The following 12 crystals of the NiAs type that contain sulfur are listed with their density, lattice parameter c and formation energy, as calculated with MACE-MPA-0 in the program MACE.

| crystal | density (g/cm³) | c (Å) | formation energy (eV/atom) |
|---|---|---|---|
| NiS | 5.595 | 5.2991 | -0.2711 |
| PdS | 6.888 | 5.5813 | -0.1568 |
| ZnS | 4.863 | 5.9576 | -0.4962 |
| VS | 5.205 | 5.9808 | -0.8612 |
| MgS | 2.626 | 6.2042 | -1.4032 |
| TiS | 4.471 | 6.4159 | -1.4501 |
| HgS | 8.764 | 6.6573 | 0.1191 |
| NbS | 6.596 | 6.7041 | -0.9252 |
| ZrS | 5.778 | 6.9759 | -1.5759 |
| MoS | 7.305 | 7.2105 | -0.1323 |
| PbS | 7.205 | 7.3041 | -0.4879 |
| BaS | 4.107 | 7.8896 | -1.9871 |

On the whole, the formation energy and the density rise together: where the formation energy is higher, the density is mostly higher too. ZnS and ZrS go against this tendency. The formation energy of ZnS is higher (-0.4962 eV/atom against -1.5759 eV/atom), while its density is lower: 4.863 g/cm³ against 5.778 g/cm³. NiS is another exception: it has the higher formation energy (-0.2711 eV/atom against -0.9252 eV/atom for NbS), yet its density is lower, at 5.595 g/cm³ compared with 6.596 g/cm³. Among these crystals, the density is highest for HgS and lowest for MgS, at 8.764 g/cm³ and 2.626 g/cm³ respectively.